Using B3LYP in VASP, we obtain the minimum direct gaps of 8 crystals that contain titanium. The table below lists the results. For the structures, we rely on a prior relaxation with PBEsol. The mean atomic mass in the table is not a result of the calculations but follows from the formula.

```
crystal    structure  minimum direct gap (eV)  mean atomic mass (u)
Hf2TiSiO8      I-4m2                     5.73                    47
ZrTiPb2O6       P4mm                     4.45                    65
Ba2HfTiO6       P4mm                     4.37                    60
SrTiO3           R3m                     4.12                    37
HfTiO4          Pmmn                     4.07                    48
BaTiO3          P4mm                     3.91                    47
ZrTi3O8         Cmmm                     3.87                    30
TiO2        fluorite                     3.67                    27
```

Hf2TiSiO8 has the largest minimum direct gap in the table, 5.73 eV, and TiO2 has the smallest, 3.67 eV. The table shows a general tendency for the minimum direct gap to increase along with the mean atomic mass, although not in every case. The tendency does not hold for Ba2HfTiO6 and Hf2TiSiO8. With 60 u against 47 u, Ba2HfTiO6 has the higher mean atomic mass, yet its minimum direct gap is smaller: 4.37 eV against 5.73 eV. Splitting the table, we find a mean minimum direct gap of 4.72 eV for the 3 crystals that contain hafnium and of 4.00 eV for the rest.